Crystals of space group P1 compared by band gaps

The table lists the band gaps of 13 crystals of space group P1, calculated with mBJ in VASP. The geometries were taken from earlier relaxations with PBE. The column of mean atomic mass is derived from the formula of each crystal rather than calculated.

<table>
<tr><th>crystal</th><th>mean atomic mass (u)</th><th>band gap (eV)</th></tr>
<tr><td>Si3GeN4O2</td><td>24.49</td><td>5.8</td></tr>
<tr><td>ZrSi4GeN8</td><td>27.73</td><td>3.3</td></tr>
<tr><td>Mg4SiGe2SnN8</td><td>31.33</td><td>3.7</td></tr>
<tr><td>SiGe3N4O2</td><td>33.40</td><td>4.8</td></tr>
<tr><td>Al2GaInN4</td><td>36.82</td><td>2.8</td></tr>
<tr><td>Si2GeSn3O12</td><td>37.61</td><td>4.5</td></tr>
<tr><td>LuYNb2O8</td><td>48.14</td><td>3.7</td></tr>
<tr><td>Si2GeSn3S12</td><td>48.31</td><td>2.3</td></tr>
<tr><td>Ga3In5O12</td><td>48.76</td><td>3.0</td></tr>
<tr><td>Hf2TiGeO8</td><td>50.46</td><td>4.1</td></tr>
<tr><td>Si2GeSn3Se12</td><td>79.59</td><td>1.5</td></tr>
<tr><td>Cs4Ga3BSe12</td><td>84.96</td><td>2.4</td></tr>
<tr><td>AlGaIn2Sb4</td><td>101.67</td><td>0.5</td></tr>
</table>

With 5.8 eV, Si3GeN4O2 has the largest band gap in the table, while AlGaIn2Sb4 has the smallest, 0.5 eV. The band gap and the mean atomic mass tend to change in opposite directions: crystals with a larger band gap mostly have a lower mean atomic mass. One exception is Hf2TiGeO8. Its band gap is larger than that of Al2GaInN4 (4.1 eV against 2.8 eV), but its mean atomic mass, 50.46 u, is higher than that of Al2GaInN4, 36.82 u. The mean band gap is 4.3 eV for the 6 crystals that contain oxygen and 2.4 eV for all other crystals in the table. In the series Si2GeSn3O12 4.5 eV, Si2GeSn3S12 2.3 eV, Si2GeSn3Se12 1.5 eV, one element is replaced by the next one down its group, and the band gap decreases at every step.